**Calculated band gap and mean nearest-neighbour distance of crystals that contain oxygen**

Calculations with PBE in CP2K gave the band gap and mean nearest-neighbour distance shown here. The set covers 10 crystals that contain oxygen.

| crystal | band gap (eV) | mean nearest-neighbour distance (Å) |
|---|---|---|
| NaLaZr2O6 (Fm-3m) | 2.764 | 2.24 |
| Sc2CdSnO6 (P-6m2) | 0.000 | 2.07 |
| ZnHgO2 (Cmmm) | 0.000 | 2.07 |
| MgZn4O5 (I-4) | 1.062 | 2.01 |
| WTeO6 (P4mm) | 0.000 | 1.87 |
| ZrTiO4 (P-3m1) | 3.370 | 1.86 |
| Zr2SiGeO8 (I-4) | 3.883 | 1.81 |
| Ti3GeO8 (C2) | 3.483 | 1.79 |
| LuTaSi2O8 (I-4m2) | 3.415 | 1.73 |
| NaLiB2O4 (I-4) | 6.726 | 1.67 |

- The mean nearest-neighbour distance hardly separates WTeO6 (1.87 Å) from ZrTiO4 (1.86 Å). The band gap does, at 0.000 eV and 3.370 eV.
- In most cases, where the mean nearest-neighbour distance is larger, the band gap is smaller.
- NaLaZr2O6 goes against this. Its mean nearest-neighbour distance is larger than that of WTeO6 (2.24 Å against 1.87 Å). Yet its band gap is larger (2.764 eV against 0.000 eV).
- Zr2SiGeO8 and LuTaSi2O8 are another exception. Zr2SiGeO8 has the larger mean nearest-neighbour distance, 1.81 Å against 1.73 Å. Yet its band gap is larger, 3.883 eV against 3.415 eV.